### Computed minimum direct gap, electron affinity and ionisation energy for a set of films that contain selenium

For 6 films that contain selenium, the minimum direct gap, electron affinity and ionisation energy were calculated with rVV10, using VASP. The results are given in the table below. Structural relaxation was done in advance with PBEsol, and these calculations start from the relaxed structures.

| crystal | crystal structure | film | minimum direct gap (eV) | electron affinity (eV) | ionisation energy (eV) |
|---|---|---|---|---|---|
| Sn4PbSe5(110) | I4/mmm | 12.0 Å | 0.435 | 3.7 | 4.151 |
| InCuSe2(110) | I-42d | 8.2 Å | 0.601 | 4.5 | 5.119 |
| GaAuTeSe(11-20) | R3m | 8.6 Å | 0.805 | 4.4 | 5.189 |
| GaCuSe2(110) | I-42d | 7.9 Å | 1.010 | 4.2 | 5.222 |
| Ta3P3Se2O13(100) | – | 10 Å, Se at the surface | 0.801 | 4.8 | 5.576 |
| MgZnSe2(10-10) | P6_3mc | 10.6 Å | 1.342 | 4.8 | 6.098 |

The largest minimum direct gap in the table belongs to MgZnSe2(10-10) (1.342 eV), and the smallest belongs to Sn4PbSe5(110) (0.435 eV). The minimum direct gap and the ionisation energy mostly move in the same direction. A crystal with a larger minimum direct gap usually also has a higher ionisation energy. Comparing GaAuTeSe(11-20) with Ta3P3Se2O13(100) shows an exception. The minimum direct gap of GaAuTeSe(11-20) is larger (0.805 eV against 0.801 eV), while its ionisation energy is lower (5.189 eV against 5.576 eV).